Computed outward shift of the neighbours and defect formation energy of point defects in crystals that contain boron

Listed here are 9 point defects in crystals that contain boron with their outward shift of the neighbours and defect formation energy. These are calculated values, obtained with PET-OMat-S in UPET, not measurements.

```
crystal    crystal structure                                            defect  mean outward shift of neighbours (Å)  defect formation energy (eV)
Ga2B3N5                   Cm         N vacancy (site 5 of 5), cell of 29 atoms                                   0.2                          3.66
Ga2BP3                    Cc         P vacancy (site 3 of 3), cell of 35 atoms                                   0.5                          3.28
Al5BP2N4                P3m1  Al-on-P antisite (3-fold site), cell of 36 atoms                                   0.1                          2.96
SnPbB2O6                 R-3               Pb-on-Sn antisite, cell of 40 atoms                                   0.1                          2.58
MnB2                  P6/mmm                Mn-on-B antisite, cell of 24 atoms                                   0.1                          2.38
AlB5As6                   Pm        As vacancy (site 4 of 6), cell of 23 atoms                                  -0.6                          2.25
LaAl2Ru2B             P4/mmm               Ru-on-Al antisite, cell of 24 atoms                                   0.0                          2.07
TiNbB4                P6/mmm                       B vacancy, cell of 53 atoms                                   0.0                          1.86
Fe2MoB4                 Immm         B vacancy (5-fold site), cell of 34 atoms                                   0.0                          0.64
```

As a rule, crystals with a higher defect formation energy also have a larger outward shift of the neighbours, though the tendency is not strict. One exception is the As vacancy in AlB5As6. Its defect formation energy is higher than that of the B vacancy in TiNbB4 (2.25 eV against 1.86 eV), yet its outward shift of the neighbours is smaller (-0.6 Å against 0.0 Å). The defects are treated as neutral, and the pure elements serve as the source and sink of the exchanged atoms.